### Calculated band gaps of crystals that contain oxygen

The 16 crystals that contain oxygen in the table are listed with their band gaps. These were obtained from calculations with LDA in VASP. Before these calculations, the structures were relaxed with PBE. Mean atomic masses are obtained from the formulas, independently of any calculation.

```
crystal           structure  mean atomic mass (u)  band gap (eV)
TaBiO4               I4_1/a                 75.65          3.293
LiInIr4O8             F-43m                 72.76          0.000
LiGaIr4O8             F-43m                 69.54          0.161
Zn2PbO4              spinel                 57.42          0.000
BaO2                 I4/mmm                 56.44          2.124
Ba2TiSnO6             Fm-3m                 53.72          2.605
W3MoO12                  P4                 52.47          0.355
Ba2TiMoO6             Fm-3m                 51.45          0.000
Ba2TiNbO6            P4/mmm                 51.14          0.000
Ca2TaSbO6              I4/m                 47.89          1.621
KLaRu2O6             P4/mmm                 47.61          0.000
La2ScFeO6            P4/mmm                 47.46          0.000
Sr2NbRuO6              I4/m                 46.52          0.000
ZrHfGe2O8               I-4                 45.25          3.707
SrTiO3     cubic perovskite                 36.70          1.702
TiO2                 rutile                 26.62          1.731
```

The mean atomic mass does not follow the band gap in any evident way in this table. It should be kept in mind that these calculations do not decide whether all of the crystals can be made, and that some exist only on paper.